Computed bulk modulus and transverse speed of sound of crystals that contain indium

This table holds calculated bulk modulus and transverse speed of sound for 15 crystals that contain indium. The calculations used PET-MAD-S 1.6 and were run in UPET.

| crystal | structure | bulk modulus (GPa) | transverse speed of sound (km/s) |
|---|---|---|---|
| InCuSn | I4/mmm | 61.5 | 1.548 |
| InCd2SbS4Br2 | Cm | 28.5 | 1.580 |
| AlGa2InBi2As2 | Pm | 49.8 | 2.123 |
| Al2In6Sb2As5P | Imm2 | 55.0 | 2.241 |
| In4AsP3 | P3m1 | 62.9 | 2.412 |
| Ti3In3Ir2 | P-62m | 138.9 | 2.491 |
| AlIn3SbP3 | Amm2 | 60.6 | 2.494 |
| AlInAs2 | P3m1 | 62.3 | 2.583 |
| Li2AlInS4 | I-4 | 43.7 | 2.765 |
| InN | zinc blende | 138.6 | 2.785 |
| Al5In3P8 | P3m1 | 75.2 | 3.428 |
| ZrHfIn2N4 | Imma | 197.3 | 3.633 |
| Al2InPN2 | P3m1 | 123.6 | 3.818 |
| GaInN2 | P4/mmm | 215.3 | 3.920 |
| InAlN2 | P-4m2 | 173.6 | 4.036 |

- The transverse speed of sound and the bulk modulus tend to move together in this set: crystals with a higher transverse speed of sound usually have a higher bulk modulus.
- The tendency does not hold for Li2AlInS4 and InCuSn. With 2.765 km/s against 1.548 km/s, Li2AlInS4 has the higher transverse speed of sound, but its bulk modulus, 43.7 GPa, is lower than that of InCuSn, 61.5 GPa.
- At the top of the transverse speed of sound range is InAlN2 with 4.036 km/s, and at the bottom is InCuSn with 1.548 km/s.
- The transverse speed of sound hardly differs between Li2AlInS4 (2.765 km/s) and InN (2.785 km/s), while the bulk modulus does: 43.7 GPa against 138.6 GPa.